## Calculated band gaps of crystals of space group C2/m

For 7 crystals of space group C2/m, we calculated the band gaps with LDA, using CP2K 2026.2, and gathered the results in the table. The structures themselves were not relaxed in these calculations. That step had been done earlier with r2SCAN+rVV10. The mean atomic mass is simply worked out from the formula, not calculated like the other properties.

| crystal | mean atomic mass (u) | band gap (eV) |
|---|---|---|
| Bi4Te3S3 | 131 | 0.00 |
| In4Te3S3 | 94 | 0.00 |
| MnSnSe4 | 82 | 0.00 |
| InBN2 | 38 | 0.19 |
| GaBN2 | 27 | 2.36 |
| AlBN2 | 16 | 3.10 |
| NiH12N6O4 | 10 | 0.91 |

Down the group, the band gap drops steadily: AlBN2 3.10 eV, GaBN2 2.36 eV, InBN2 0.19 eV. Crystals with a higher mean atomic mass tend to have a smaller band gap, though not in every case. The trend does not hold for GaBN2 and NiH12N6O4. With 27 u against 10 u, GaBN2 is the one whose mean atomic mass is higher, but its band gap is larger (2.36 eV against 0.91 eV). Split the table in two. The 3 crystals that contain boron average 1.88 eV in band gap, the others 0.23 eV.